**Crystals that contain antimony and their volume per atom, longitudinal speed of sound, Debye temperature and Poisson's ratio**

Table entries give the volume per atom, longitudinal speed of sound, Debye temperature and Poisson's ratio for 14 crystals that contain antimony. These values come from PET-MAD-S 1.6 calculations carried out in UPET 0.3.1.

```
crystal	volume per atom (Å³)	longitudinal speed of sound (km/s)	elastic Debye temperature (K)	Poisson's ratio
BaSb2 (P6/mmm)	36.7	3.0	144	0.35
LaSb (rock salt)	35.1	3.7	222	0.24
InAuSb2 (P3m1)	31.8	2.9	103	0.44
In3SbAs2 (I-4m2)	30.5	3.8	217	0.30
Al4BiSb3 (Pmm2)	30.2	4.3	252	0.27
Al2Ga3InSb6 (Cm)	30.1	4.1	247	0.26
Ga4CdSb4Se (R3m)	28.9	3.9	234	0.27
AlInSbP (Pmm2)	27.2	4.6	275	0.29
AlGaIn2SbAs3 (Pm)	27.0	4.3	263	0.28
Ga5Sb3P2 (Imm2)	25.1	4.6	302	0.24
Ga4Sb2AsP (Pm)	24.9	4.6	303	0.23
Al2Ga2SbAs3 (Pmm2)	24.4	4.9	322	0.25
Mg3SbAs (P2/c)	23.6	4.4	258	0.33
B3SbAs2 (Imm2)	15.1	6.9	578	0.17
```

The volume per atom ranges from 15.1 Å³ for B3SbAs2 to 36.7 Å³ for BaSb2. A higher longitudinal speed of sound usually goes together with a smaller volume per atom in this table.

The tendency does not hold for Al4BiSb3 and Ga4CdSb4Se: Al4BiSb3 has the higher longitudinal speed of sound, 4.3 km/s against 3.9 km/s, but a larger volume per atom, 30.2 Å³ against 28.9 Å³. The tendency is broken once more by AlInSbP in comparison with Mg3SbAs. Of the two, AlInSbP shows the higher longitudinal speed of sound, 4.6 km/s as opposed to 4.4 km/s. Its volume per atom of 27.2 Å³ is larger than that of Mg3SbAs, which is 23.6 Å³. Among the 6 entries that contain arsenic, the mean volume per atom is 24.2 Å³. Among the other entries, it is 30.6 Å³.